The rows hold 15 crystals of two elements. Their density of states near the Fermi level and formation energy are calculated values, obtained with PBEsol in the unnamed plane-wave code.

```
crystal,DOS within 0.2 eV of the Fermi level (states/eV per atom),formation energy (eV/atom)
Al3Ir (P6_3/mmc),0.24,-0.65
ZrGe2 (Cmcm),0.26,-0.70
AlCu3 (P2_1/m),0.27,-0.11
Au3Pt (I4/mmm),0.34,0.03
Cu2Au (cubic Laves),0.34,0.02
TaAl (P4/mmm),0.38,-0.22
LaZn5 (P6/mmm),0.39,-0.31
Cd3Ni (Cu3Au type),0.41,0.06
Ta2Mo3 (I4/mmm),0.53,-0.19
Al8Co (I4/mmm),0.55,-0.08
AlFe3 (Cu3Au type),0.61,-0.18
LaIn2 (P6_3/mmc),0.67,-0.55
LiPt5 (P6/mmm),0.67,-0.06
V3Pt (Pm-3n),1.34,-0.45
ZrV2 (cubic Laves),1.87,0.04
```

The formation energy does not follow the density of states near the Fermi level in any clear way. The density of states near the Fermi level ranges from 0.24 states/eV per atom for Al3Ir to 1.87 states/eV per atom for ZrV2.